**Crystals that contain nitrogen: density and mean nearest-neighbour distance**

Listed here are 18 crystals that contain nitrogen with their density and mean nearest-neighbour distance, as calculated with RPBE in Quantum ESPRESSO.

| crystal | structure | density (g/cm³) | mean nearest-neighbour distance (Å) |
|---|---|---|---|
| In2PN | P-4m2 | 5.36 | 2.34 |
| ZrN | NiAs type | 7.12 | 2.31 |
| TaN | WC type | 14.66 | 2.24 |
| NbN | WC type | 8.03 | 2.24 |
| ZrMoN2 | P4/mmm | 7.93 | 2.24 |
| HfWN2 | P-6m2 | 14.38 | 2.22 |
| WN | WC type | 15.69 | 2.21 |
| TaMo2N3 | R32 | 10.89 | 2.20 |
| InN | zinc blende | 6.54 | 2.20 |
| InN | wurtzite | 6.55 | 2.20 |
| InAlN2 | R-3m | 6.50 | 2.17 |
| TiMoN | I-4m2 | 7.13 | 2.08 |
| AlIn3N4 | P3m1 | 5.96 | 2.08 |
| ScAlN2 | P-4m2 | 3.27 | 1.99 |
| Al3InN4 | P3m1 | 4.33 | 1.93 |
| Al2InBN4 | P-42m | 4.62 | 1.79 |
| AlBN2 | P-4m2 | 3.32 | 1.71 |
| AlBN2 | P3m1 | 3.23 | 1.65 |

The mean nearest-neighbour distance ranges from 1.65 Å for AlBN2 (P3m1) to 2.34 Å for In2PN. On the whole, the mean nearest-neighbour distance is larger where the density is higher. TaMo2N3 has a higher density than In2PN (10.89 g/cm³ against 5.36 g/cm³), yet its mean nearest-neighbour distance is smaller: 2.20 Å against 2.34 Å. WN and ZrN depart from the tendency as well. Although WN has the higher density of the two (15.69 g/cm³ versus 7.12 g/cm³), its mean nearest-neighbour distance (2.21 Å) is smaller than that of ZrN (2.31 Å).